A table of electron affinity, band gap and ionisation energy for films that contain arsenic

The values in the table below are the electron affinity, band gap and ionisation energy of 10 films that contain arsenic, calculated with PBEsol using VASP 6.6.1.

| crystal | crystal structure | film | electron affinity (eV) | band gap (eV) | ionisation energy (eV) |
|---|---|---|---|---|---|
| Ga2In2AsPN2(11-20) | – | 7 Å, P at the surface | 4.454 | 0.2 | 4.6 |
| BAs(110) | zinc blende | 8.5 Å | 4.843 | 0.4 | 5.2 |
| GaBSbAs(11-20) | R3m | 7.7 Å | 4.346 | 0.5 | 4.9 |
| BaZn2AsP(101) | – | 8 Å, P at the surface | 3.801 | 0.7 | 4.5 |
| In4SbAsP2(11-20) | – | 9 Å, As at the surface | 4.085 | 0.9 | 5.0 |
| AlGa2AsP2(010) | Imm2 | 7.8 Å | 4.284 | 1.0 | 5.3 |
| In5SbAs2P2(100) | I-4m2 | 4.3 Å | 3.745 | 1.1 | 4.8 |
| Ga2InAsP2(010) | Cm | 8.0 Å | 4.076 | 1.1 | 5.2 |
| GaInAsP(11-20) | R3m | 8.1 Å | 3.968 | 1.2 | 5.1 |
| Al6SbAs3P2(10-10) | P31m | 18.1 Å | 3.915 | 1.4 | 5.3 |

The largest band gap belongs to Al6SbAs3P2(10-10) and the smallest band gap belongs to Ga2In2AsPN2(11-20), with values of 1.4 eV and 0.2 eV. The electron affinity and the band gap broadly run against each other here, so that a larger electron affinity usually comes with a smaller band gap. An example that does not follow the pattern is Ga2InAsP2(010), whose electron affinity of 4.076 eV exceeds the 3.801 eV of BaZn2AsP(101), while the band gap of Ga2InAsP2(010) (1.1 eV) is larger than that of BaZn2AsP(101) (0.7 eV).